Computed elastic constant C44, formation energy and Young's modulus for a set of crystals with the rock-salt structure

The table below lists the elastic constant C44, formation energy and Young's modulus of 9 crystals with the rock-salt structure. All values were calculated with LDA in CP2K.

| crystal | C44 (GPa) | formation energy (eV/atom) | Young's modulus (GPa) |
|---|---|---|---|
| NiSe | 75 | -0.119 | 113.6 |
| GaN | 223 | -0.355 | 400.8 |
| ScBi | 23 | -0.838 | 94.2 |
| LaP | 34 | -1.568 | 123.8 |
| ScP | 53 | -1.633 | 177.1 |
| ZnO | 86 | -1.531 | 195.0 |
| LaN | 74 | -1.570 | 192.1 |
| YBi | 23 | -1.058 | 92.8 |
| YP | 48 | -1.751 | 163.8 |

In this table, the elastic constant C44 and the formation energy show no clear relation to each other. Of the crystals in the table, 3 contain phosphorus. Their mean formation energy is -1.651 eV/atom, while the remaining crystals average -0.912 eV/atom. NiSe and LaN have nearly the same elastic constant C44 (75 GPa and 74 GPa), yet their values of formation energy differ clearly: -0.119 eV/atom and -1.570 eV/atom. The series ScP -1.633 eV/atom, YP -1.751 eV/atom, LaP -1.568 eV/atom replaces one element by the next one down its group. The formation energy does not change in a single direction along it.